This table collects PET-OMat-S results for the shear modulus, lattice parameter a, elastic constant C33 and elastic constant C13 of 7 crystals of space group P4/nmm that contain gallium. I performed the calculations with UPET.

```
crystal    shear modulus (GPa)  a (Å)  C33 (GPa)  C13 (GPa)
Cr4GaIn                  77.34  3.001      154.8       79.3
Cr4AlGa                  90.76  2.974      213.0       65.2
YMnGa                    30.27  4.136       79.5       54.5
SrGa2CdPd                17.94  4.551       79.6       51.4
YTiGa                    32.88  4.108      109.9       44.7
ZnCr4Ga                  71.21  2.990      148.7       43.5
BaZn2Ga2                 25.04  4.613       69.3       31.4
```

Crystals with a larger lattice parameter a tend to have a lower shear modulus. An exception is found for Cr4GaIn and ZnCr4Ga: the lattice parameter a of Cr4GaIn is larger (3.001 Å against 2.990 Å), yet its shear modulus is higher (77.34 GPa against 71.21 GPa). Of all entries, BaZn2Ga2 has the largest lattice parameter a (4.613 Å) and Cr4AlGa the smallest (2.974 Å). The mean lattice parameter a is 2.988 Å for the 3 crystals that contain chromium and 4.352 Å for those that do not.